### Mean nearest-neighbour distance and minimum direct gap for a set of crystals that contain arsenic

This table gives the mean nearest-neighbour distance and minimum direct gap for 7 crystals that contain arsenic. The values come from calculations with PBE+D3(BJ), done in CP2K. The mean atomic mass follows directly from the formula. No calculation is needed for it.

```
crystal,mean nearest-neighbour distance (Å),minimum direct gap (eV),mean atomic mass (u)
CsAsH2O4 (P2_1),1.500,3.9,34
BAsO4 (I-4),1.521,4.6,25
AlB7As8 (Imm2),1.983,0.4,44
B4Sb3As (Amm2),2.176,0.8,60
CdSiAs2 (I-42d),2.442,0.6,73
GaIn2AsP2 (I-4m2),2.497,0.3,73
Al3In2SbAs4 (Cm),2.517,0.2,73
```

The table shows a link between the two properties. A higher mean atomic mass mostly comes with a larger mean nearest-neighbour distance. CsAsH2O4 does not fit the pattern when set beside BAsO4. Its mean atomic mass is higher (34 u against 25 u). Its mean nearest-neighbour distance is smaller (1.500 Å against 1.521 Å). The mean nearest-neighbour distance ranges from 1.500 Å for CsAsH2O4 to 2.517 Å for Al3In2SbAs4. Some of these crystals exist only on paper. Calculations like these do not show whether they can be made.